Calculated bulk modulus, minimum optical phonon frequency, volume per atom and birefringence of crystals that contain sodium

The bulk modulus, minimum optical phonon frequency, volume per atom and birefringence of 6 crystals that contain sodium were computed with PBE. Quantum ESPRESSO 7.5 was used for all runs, and the table shows the results.

| crystal | structure | bulk modulus (GPa) | min. optical phonon at Γ (cm⁻¹) | volume per atom (Å³) | birefringence, extraordinary less ordinary index |
|---|---|---|---|---|---|
| NaScF4 | R-3m | 61 | 112.5 | 12.70 | 0.00 |
| Na2O | antifluorite | 46 | 232.6 | 14.69 | 0.00 |
| NaHF2 | R-3m | 31 | 146.5 | 12.59 | 0.07 |
| Na4BrCl3 | I4/mmm | 22 | 70.7 | 24.34 | 0.00 |
| NaBeAs | half-Heusler | 57 | 233.6 | 16.74 | 0.00 |
| KNaNbSbO6 | F-43m | 164 | -41.4 | 12.72 | 0.00 |

Across these crystals, the minimum optical phonon frequency says little about the bulk modulus. PBE tends to give slightly larger volumes than measured. Densities from PBE are thus slightly too low. Imaginary phonon frequencies are shown in the table with a negative sign. Any such value means that this form of the structure is not stable.